Listed below are 13 films with (001) faces and their ionisation energy, electron affinity and minimum direct gap, each computed in VASP with r2SCAN. The crystal structures used here had previously been relaxed with PBEsol.

```
crystal        crystal structure                     film  ionisation energy (eV)  electron affinity (eV)  minimum direct gap (eV)
Ti3Se2O4(001)                  –   7 Å, Se at the surface                    6.43                     5.6                    0.828
CsAgCl2(001)                   –  11 Å, Ag at the surface                    5.60                     2.3                    3.339
NaCl(001)                      –  14 Å, Na at the surface                    7.03                     1.1                    5.940
TeO2(001)               P4_12_12                    9.3 Å                    5.44                     2.8                    2.901
TiSiO4(001)                 P2_1                    4.8 Å                    6.48                     5.2                    1.270
Hf2SO3(001)                    –   10 Å, S at the surface                    7.16                     4.0                    3.116
Ta2O5(001)                  C2/c                   13.4 Å                    8.77                     5.7                    3.172
NbInO4(001)                 P2/c                    7.7 Å                    6.83                     3.7                    3.174
Mg6SiGe2(001)               Immm                   13.5 Å                    4.03                     3.4                    0.739
MgWO4(001)                  P2/c                    9.9 Å                    7.51                     3.9                    3.735
CdSb(001)                   Pbca                   17.1 Å                    4.60                     3.9                    0.828
Si(001)                  diamond          9.5 Å, H-capped                    5.26                     3.7                    1.514
SnTe2(001)                  Pa-3                   14.9 Å                    4.30                     3.9                    0.611
```

The smallest minimum direct gap was calculated for SnTe2(001), 0.611 eV, whereas NaCl(001) reaches the largest minimum direct gap in the set, 5.940 eV. The minimum direct gaps roughly follow the ionisation energies, with the larger minimum direct gaps found mostly among the crystals of higher ionisation energy. This does not hold for Hf2SO3(001) compared with CsAgCl2(001). With a higher ionisation energy, 7.16 eV versus 5.60 eV, Hf2SO3(001) nonetheless has a smaller minimum direct gap, 3.116 eV versus 3.339 eV. Averaged over the 3 crystals that contain silicon, the minimum direct gap is 1.174 eV. For the remaining crystals the mean is 2.764 eV.